**Density and volume per atom of crystals that contain molybdenum**

For 15 crystals that contain molybdenum, the density and volume per atom were calculated with PBEsol. The calculations were run in Quantum ESPRESSO 7.5, and the results are collected in the table below. The mean atomic mass requires no calculation of the crystal. It is fixed by the composition.

| crystal | structure | density (g/cm³) | mean atomic mass (u) | volume per atom (Å³) |
|---|---|---|---|---|
| MoB2 | R-3m | 7.2 | 39 | 9.023 |
| TiMoSi2 | P2_1/m | 5.9 | 50 | 14.159 |
| Nb2MoCN2 | P-6m2 | 8.4 | 54 | 10.552 |
| MoN | P6_3/mmc | 9.3 | 55 | 9.787 |
| FeNi2MoP2 | Amm2 | 8.0 | 55 | 11.390 |
| TiCo4Mo | F-43m | 9.0 | 63 | 11.608 |
| Ni3Mo2P | P6_3/mmc | 9.5 | 66 | 11.651 |
| Mo2N | I4_1/amd | 9.7 | 69 | 11.741 |
| W2MoSi6 | C2/m | 8.8 | 70 | 13.317 |
| Hf2Mo3N5 | R-3m | 11.4 | 71 | 10.456 |
| TaMoC2 | P-6m2 | 10.2 | 75 | 12.307 |
| TiNbMo | I4mm | 8.1 | 79 | 16.195 |
| GaMo3 | Pm-3n | 10.0 | 89 | 14.784 |
| WMoBiP3 | Cm | 9.7 | 97 | 16.635 |
| Cd3Mo | Cu3Au type | 9.9 | 108 | 18.086 |

A higher mean atomic mass usually goes together with a higher density in this table. The tendency does not hold for TiNbMo and Ni3Mo2P: TiNbMo has the higher mean atomic mass, 79 u against 66 u, but a lower density, 8.1 g/cm³ against 9.5 g/cm³. Of the two, TiNbMo is the less dense, although its atoms are heavier. The reason is that its atoms take up more room, with a volume per atom of 16.195 Å³ against 11.651 Å³ for Ni3Mo2P. Density is the mean atomic mass divided by the volume per atom. The larger volume therefore outweighs the higher mass. Averaged over the 3 crystals that contain titanium, the density is 7.7 g/cm³. The remaining crystals average 9.3 g/cm³.

These calculations say nothing about whether every crystal listed can be made. Some of the crystals exist only on paper.